The effective electron mass, effective hole mass and minimum direct gap of crystals that contain nitrogen

The table lists the effective electron mass, effective hole mass and minimum direct gap of 7 crystals that contain nitrogen, calculated with LAK in VASP. The geometries used here come from an earlier relaxation with r2SCAN+rVV10. The column for mean atomic mass reflects only the formula of each crystal, not any calculated property.

```
crystal     structure  electron mass (mₑ)  hole mass (mₑ)  minimum direct gap (eV)  mean atomic mass (u)
GaB2N3           Fmm2                0.56             1.1                      4.3                  22.2
Al2B4P3N3        Amm2                0.65             0.7                      1.7                  19.3
AlGa2N3          Fmm2                0.23             1.0                      2.6                  34.7
AlB2N3           Fmm2                0.65             1.1                      4.4                  15.1
Al2B4As3N3       Amm2                0.60             0.6                      1.5                  30.3
InB2N3           Fmm2                0.42             1.1                      3.7                  29.7
ScB2N3           Fmm2                0.56             1.2                      2.8                  18.1
```

Along the series AlB2N3 0.65 mₑ, GaB2N3 0.56 mₑ, InB2N3 0.42 mₑ, in which a single element descends one group, each step gives a lower value of the effective electron mass. In most pairs of crystals, the one whose effective electron mass is larger has the lower mean atomic mass. One departure from the trend concerns Al2B4As3N3 and GaB2N3. The effective electron mass is 0.60 mₑ for Al2B4As3N3 and 0.56 mₑ for GaB2N3, while the mean atomic mass is 30.3 u and 22.2 u respectively, so the mean atomic mass of Al2B4As3N3 is higher.